For 8 point defects in crystals that contain aluminium, the table shows the gap between filled and empty levels and maximum atomic spin moment. These were obtained from r2SCAN+D4 calculations in VASP 6.6.1. Before these calculations, the structures were relaxed with r2SCAN.

| crystal | crystal structure | defect | gap between filled and empty levels (eV) | max. spin moment of an atom (μB) |
|---|---|---|---|---|
| Al3Ga2In3N8 | Pm | 6.25% C | 0.397 | 0.328 |
| Al3SbAs2 | I-4m2 | Al-on-Sb antisite, cell of 30 atoms | 0.354 | 0.163 |
| AlGaO3 | R32 | Ga vacancy, cell of 39 atoms | 0.310 | 0.538 |
| LuAl3O6 | R3 | Lu vacancy, cell of 39 atoms | 0.280 | 0.571 |
| Sr3AlO4F | I4/mcm | Cd-doped, cell of 36 atoms | 0.253 | 0.196 |
| AlGaAg2S4 | I-4 | Ga vacancy, cell of 31 atoms | 0.088 | 0.245 |
| Al2InN3 | P3m1 | Cd-doped, cell of 36 atoms | 0.046 | 0.400 |
| Al2SiO5 | P-1 | Al-on-Si antisite (site 1 of 2), cell of 32 atoms | 0.000 | 0.289 |

The data give no clear trend between the gap between filled and empty levels and the maximum atomic spin moment.